A table of density of states at the Fermi level, lattice parameter a and density of states near the Fermi level for crystals with the bcc structure

In this section we turn to 6 crystals with the bcc structure, whose density of states at the Fermi level, lattice parameter a and density of states near the Fermi level were calculated with revTPSS using VASP and are set out in the table below.

<table>
<tr><th>crystal</th><th>DOS at the Fermi level (states/eV per atom)</th><th>a (Å)</th><th>DOS within 0.2 eV of the Fermi level (states/eV per atom)</th></tr>
<tr><td>Fe</td><td>0.9</td><td>2.7978</td><td>0.9</td></tr>
<tr><td>Ti</td><td>2.1</td><td>3.2115</td><td>2.2</td></tr>
<tr><td>Mo</td><td>0.6</td><td>3.1454</td><td>0.6</td></tr>
<tr><td>Ta</td><td>1.3</td><td>3.2880</td><td>1.3</td></tr>
<tr><td>Nb</td><td>1.5</td><td>3.3003</td><td>1.5</td></tr>
<tr><td>W</td><td>0.4</td><td>3.1417</td><td>0.4</td></tr>
</table>

Among these crystals the density of states at the Fermi level is highest for Ti, at 2.1 states/eV per atom, and lowest for W, at 0.4 states/eV per atom. Every crystal occupies the same rank in density of states at the Fermi level as it does in density of states near the Fermi level, so that the two orderings coincide entirely.